What follows is a table of 15 crystals that contain aluminium together with their basal-plane Drude plasma energy and density of states near the Fermi level. The values are not measured but calculated, using r2SCAN as implemented in the unnamed code.

| crystal | basal-plane Drude plasma energy (eV) | DOS within 0.2 eV of the Fermi level (states/eV per atom) |
|---|---|---|
| Hf2Al3Ni (R-3m) | 3.611 | 0.73 |
| Hf2Al3Rh (R-3m) | 3.788 | 0.67 |
| TiAlRu2 (P4/mmm) | 5.397 | 0.59 |
| LaAl2As2 (P-3m1) | 5.295 | 0.58 |
| Ti2AlCu (P3m1) | 3.397 | 0.53 |
| Al4CuRu (I422) | 6.579 | 0.46 |
| TiAl2Ni (P4/mmm) | 4.165 | 0.46 |
| Nb2AlC (R3m) | 5.700 | 0.37 |
| AlCo (CsCl type) | 3.812 | 0.34 |
| Al2NiRu (P4/mmm) | 5.212 | 0.33 |
| AlCu3 (P4/mmm) | 8.983 | 0.29 |
| Al2AsP (R-3m) | 5.159 | 0.29 |
| Al3NiPtRu (P4mm) | 6.046 | 0.28 |
| Al2Cu (P4/mmm) | 7.559 | 0.26 |
| AlCu2Ag (P4mm) | 8.273 | 0.25 |

Of the crystals listed, AlCu3 has the highest basal-plane Drude plasma energy, 8.983 eV, and Ti2AlCu the lowest, at 3.397 eV. The basal-plane Drude plasma energy and the density of states near the Fermi level tend to run in opposite directions: where the basal-plane Drude plasma energy is higher, the density of states near the Fermi level is mostly lower. A departure from this tendency is seen for TiAlRu2 and AlCo. Of the two, TiAlRu2 has the higher basal-plane Drude plasma energy, 5.397 eV compared with 3.812 eV, whereas its density of states near the Fermi level, 0.59 states/eV per atom, is higher than the 0.34 states/eV per atom of AlCo. Another departure occurs between Al4CuRu and Al2AsP. Here Al4CuRu combines the higher basal-plane Drude plasma energy, 6.579 eV as against 5.159 eV, with a density of states near the Fermi level of 0.46 states/eV per atom that is higher than that of Al2AsP (0.29 states/eV per atom).